For 9 point defects in crystals that contain platinum, the table gives the outward shift of the neighbours, maximum shift of a host atom and defect formation energy calculated with PET-OMAD-S in UPET 0.3.1.

```
crystal   crystal structure                                                             defect  mean outward shift of neighbours (Å)  max. shift of a host atom (Å)  defect formation energy (eV)
PtSe2                     –                         Pt-on-Se antisite, sheet, cell of 36 atoms                                 0.009                          0.034                           3.5
BaPtSi3                I4mm                                       Ba vacancy, cell of 24 atoms                                -0.060                          0.120                           3.4
SrPtSi                P2_13                                       Si vacancy, cell of 23 atoms                                -0.519                          0.527                           2.6
Pt2SiGe              Pmc2_1  Si-on-Pt antisite (next to 2 Ge, 4 Pt and 4 Si), cell of 32 atoms                                 0.015                          0.235                           2.3
Pt4Si3Ge                 Pm                         Pt vacancy (site 3 of 4), cell of 31 atoms                                -0.091                          0.304                           1.8
PtTeSe                 P3m1                                Pt-on-Te antisite, cell of 27 atoms                                -0.116                          0.384                           1.6
PtTe2             CdI2 type                                       Pt vacancy, cell of 26 atoms                                 0.166                          0.167                           0.8
Al2Pt          antifluorite                                Al-on-Pt antisite, cell of 48 atoms                                 0.083                          0.083                           0.2
LiMgPt4                 P-6  Mg-on-Pt antisite (next to 2 Li, 2 Mg and 8 Pt), cell of 36 atoms                                 0.017                          0.090                          -0.6
```

Crystals with a larger maximum shift of a host atom mostly have a smaller outward shift of the neighbours. The Pt vacancy in PtTe2 and the Pt-on-Se antisite in PtSe2 go against this tendency. The maximum shift of a host atom of the Pt vacancy in PtTe2 is larger (0.167 Å against 0.034 Å), but its outward shift of the neighbours is larger (0.166 Å against 0.009 Å). The defects are neutral, and their energies are for atoms exchanged with the pure elements.